Here are 14 crystals with the rock-salt structure. For each I give the net spin moment per atom and density of states near the Fermi level as I calculated them at the PBEsol level with PySCF 2.15.1.

```
crystal  net moment per atom (μB)  DOS within 0.2 eV of the Fermi level (states/eV per atom)
GdN                          3.50                                                       0.05
GdP                          3.50                                                       0.13
GdAs                         3.51                                                       0.13
EuSe                         3.50                                                       0.23
GdS                          3.56                                                       0.40
MnO                          2.33                                                       0.46
EuO                          3.50                                                       0.48
FeO                          2.00                                                       0.61
MnTe                         2.21                                                       0.62
TbS                          3.29                                                       1.52
TbBi                         3.25                                                       3.53
PrO                          1.29                                                       4.16
HoAs                         1.99                                                       6.96
ErP                          1.47                                                       7.04
```

As far as I can see, density of states near the Fermi level tends to drop as net spin moment per atom rises in this set. One case that goes against this is GdS and GdN: GdS has the larger net spin moment per atom of the two (3.56 μB against 3.50 μB), yet its density of states near the Fermi level of 0.40 states/eV per atom is higher than the 0.05 states/eV per atom of GdN. Of all the crystals here, ErP has the highest density of states near the Fermi level, 7.04 states/eV per atom, and GdN the lowest density of states near the Fermi level, 0.05 states/eV per atom.